This table gathers 16 films that contain cobalt and gives the mean nearest-neighbour distance and surface energy of each, as PET-OMat-S predicts them in UPET 0.3.1.

| crystal | crystal structure | film | mean nearest-neighbour distance (Å) | surface energy (J/m²) |
|---|---|---|---|---|
| CoPt(101) | P4/mmm | 10.9 Å | 2.607 | 1.709 |
| CoCu4(100) | C2/m | 3.7 Å | 2.482 | 1.779 |
| Co4Ru(001) | C2/m | 15.8 Å | 2.468 | 2.691 |
| GaCo(110) | CsCl type | 6.1 Å | 2.463 | 1.369 |
| MnCo2Pd(110) | P4mm | 5.8 Å | 2.459 | 1.899 |
| ZrTiCoSi2(100) | I-4m2 | 5.7 Å | 2.458 | 1.873 |
| AlCo2Cu2(110) | Imm2 | 8.3 Å | 2.450 | 1.539 |
| CrFeCoSi(110) | F-43m | 6.0 Å | 2.406 | 2.094 |
| FeCo2Si(110) | Heusler | 6.0 Å | 2.386 | 1.934 |
| CoAuGe2(100) | Pmn2_1 | 5.5 Å | 2.381 | 0.892 |
| MnFe2Co2(001) | C2/m | 4.5 Å | 2.379 | 2.753 |
| CoCu(11-20) | WC type | 6.2 Å | 2.378 | 1.974 |
| CoSi(110) | CsCl type | 5.9 Å | 2.365 | 0.850 |
| FeCo(11-20) | WC type | 7.3 Å | 2.356 | 2.231 |
| Al2CoNi(010) | Pmc2_1 | 9.8 Å | 2.336 | 1.799 |
| CoSi2(110) | fluorite | 5.7 Å | 2.300 | 1.637 |

The mean nearest-neighbour distances scatter without a clear trend when we order the crystals by surface energy. Between CoSi2(110), at 2.300 Å, and CoPt(101), at 2.607 Å, lie the mean nearest-neighbour distances of all the other crystals.